Films with (010) faces compared by density of states near the Fermi level and maximum atomic spin moment

The following table brings together 13 films with (010) faces, with density of states near the Fermi level and maximum atomic spin moment for each, as calculated with PBE in the program Quantum ESPRESSO 7.5.

| crystal | crystal structure | film | DOS within 0.2 eV of the Fermi level (states/eV per atom) | max. spin moment of an atom (μB) |
|---|---|---|---|---|
| CoNiCuSn(010) | P2_1/m | 8.6 Å | 0.99 | 1.618 |
| CoTe2(010) | – | 9 Å, Te at the surface | 0.73 | 0.081 |
| Ni2Pt(010) | P2_1/m | 5.3 Å | 1.94 | 0.911 |
| TaVO4(010) | Cmmm | 10.1 Å | 0.54 | 1.434 |
| Cr2SbAs(010) | – | 7 Å, Sb at the surface | 0.68 | 2.885 |
| HfTi2TaSi4(010) | – | 10 Å, Ta at the surface | 0.68 | 0.100 |
| FeCoB2(010) | P2_1/m | 4.5 Å | 0.75 | 1.773 |
| Ti2CuSi(010) | – | 7 Å, Cu at the surface | 1.11 | 0.128 |
| Fe5Ni(010) | Cmmm | 12.1 Å | 0.99 | 2.807 |
| Co3Te4Se2(010) | – | 9 Å, Se at the surface | 0.74 | 0.673 |
| HfVO4(010) | Cmmm | 6.7 Å | 0.30 | 0.827 |
| TiCrO4(010) | Cmmm | 9.7 Å | 0.33 | 2.010 |
| CrAs(010) | – | 7 Å, As at the surface | 0.70 | 2.799 |

The largest maximum atomic spin moment in the table belongs to Cr2SbAs(010), at 2.885 μB, while CoTe2(010) sits at the other end with 0.081 μB. No consistent relation between the density of states near the Fermi level and the maximum atomic spin moment emerges from these values. The 3 crystals in the table that contain chromium have a mean maximum atomic spin moment of 2.565 μB, compared with 1.035 μB for the rest.